We used the unnamed code with HSE06 to calculate the net spin moments per atom of 15 crystals that contain titanium. The table shows the values. The structures used here had been relaxed with PBEsol. Unlike the other columns, the mean atomic mass comes from the formula, not from the calculations.

```
crystal,structure,net moment per atom (μB),mean atomic mass (u)
TiV3O8,C2/m,0.25,27.39
TiFeNiO5,Amm2,0.05,30.30
Ti2CoNiO6,R3,0.50,30.94
TiV2MoO8,P-1,0.33,31.14
Ti3CrN4,P-6m2,0.40,31.45
SrTi3O6,P4/mmm,0.20,32.72
Ti2VWO8,Pm,0.17,38.21
TiCl2,fluorite,0.67,39.59
GdY3Ti4O12,Pm,0.55,40.37
TiTaO4,Pnc2,0.17,48.80
HfTi2WO8,Cmm2,0.17,48.84
Ba2TiRuO6,Fm-3m,0.20,51.96
HfTiTa2O8,C222,0.07,59.69
Ti6NbCu4Mo,Pmmm,0.31,60.85
TiNb2VSe8,Cm,0.17,76.37
```

At 0.67 μB, the net spin moment per atom of TiCl2 is the largest in the set. The net spin moment per atom of TiFeNiO5 is the smallest, at 0.05 μB. Across the table, the net spin moment per atom does not predict the mean atomic mass in any clear way.